Here you will find calculated values of the maximum gap near the Fermi level and defect formation energy for 9 point defects in crystals that contain indium. The calculations were done with PBEsol in VASP 6.6.1.

| crystal | crystal structure | defect | max. gap near the Fermi level (eV) | defect formation energy (eV) |
|---|---|---|---|---|
| AlGaIn2O6 | R3 | O vacancy (next to 1 Al and 1 Ga), cell of 39 atoms | 1.342 | 4.971 |
| ScInCu2O4 | R-3m | Cu-on-In antisite, cell of 32 atoms | 0.616 | 2.922 |
| ScAlIn2N4 | C2/m | N interstitial, cell of 33 atoms | 0.871 | 2.369 |
| YSc3InN5 | Cm | Li interstitial, cell of 31 atoms | 0.661 | 2.012 |
| Ga2InN3 | P-3m1 | F interstitial, cell of 25 atoms | 1.035 | 1.752 |
| ZnIn2Se4 | I-4 | Se interstitial, cell of 36 atoms | 0.637 | 1.607 |
| In7As2P5 | Imm2 | P-on-As antisite, cell of 28 atoms | 0.237 | −0.029 |
| YSc2InN4 | P2/m | Sc-on-Y antisite, cell of 32 atoms | 0.710 | −0.362 |
| AlGa2InP4 | P-4m2 | Ga-on-In antisite, cell of 32 atoms | 1.367 | −0.460 |

Comparing the maximum gap near the Fermi level with the defect formation energy across the table, no clear pattern appears. Although the O vacancy in AlGaIn2O6 and the Ga-on-In antisite in AlGa2InP4 are almost equal in maximum gap near the Fermi level (1.342 eV against 1.367 eV), the defect formation energy of the O vacancy in AlGaIn2O6 is 4.971 eV and that of the Ga-on-In antisite in AlGa2InP4 is −0.460 eV. The Ga-on-In antisite in AlGa2InP4 has the largest maximum gap near the Fermi level in this set, 1.367 eV, while the P-on-As antisite in In7As2P5 has the smallest, 0.237 eV. Among the crystals, 3 contain gallium. Their mean maximum gap near the Fermi level is 1.248 eV, compared with 0.622 eV for the others.

For all defects, the charge is zero and the energy is based on exchanging atoms with the pure elements.